Using CP2K with PBE+D3(BJ), I calculated the volume per atom, elastic constant C44, elastic constant C33 and formation energy of 6 crystals that contain mercury, and these are the values.

<table>
<tr><th>crystal</th><th>volume per atom (Å³)</th><th>C44 (GPa)</th><th>C33 (GPa)</th><th>formation energy (eV/atom)</th></tr>
<tr><td>Ag2Hg (P6/mmm)</td><td>18.8</td><td>4.3</td><td>178</td><td>0.09</td></tr>
<tr><td>BaHgO2 (R-3m)</td><td>24.7</td><td>4.3</td><td>135</td><td>-1.65</td></tr>
<tr><td>ZnHgS2 (P6_3mc)</td><td>22.7</td><td>17.6</td><td>122</td><td>-0.53</td></tr>
<tr><td>ZnHgSe2 (P3m1)</td><td>26.2</td><td>15.0</td><td>101</td><td>-0.38</td></tr>
<tr><td>Cd2HgSeS2 (P3m1)</td><td>26.9</td><td>12.0</td><td>82</td><td>-0.48</td></tr>
<tr><td>CdHgTeS (P-4m2)</td><td>30.3</td><td>8.9</td><td>56</td><td>-0.38</td></tr>
</table>

- Of all entries, Ag2Hg shows the highest elastic constant C33, at 178 GPa, while the lowest elastic constant C33 belongs to CdHgTeS, at 56 GPa.
- Most crystals with a larger volume per atom have a lower elastic constant C33.
- An exception to this tendency: BaHgO2 has a volume per atom of 24.7 Å³, above the 22.7 Å³ of ZnHgS2, but its elastic constant C33 (135 GPa) is higher than that of ZnHgS2 (122 GPa).
- Averaged over the 3 crystals that contain sulfur, the elastic constant C33 is 87 GPa, against 138 GPa for the rest.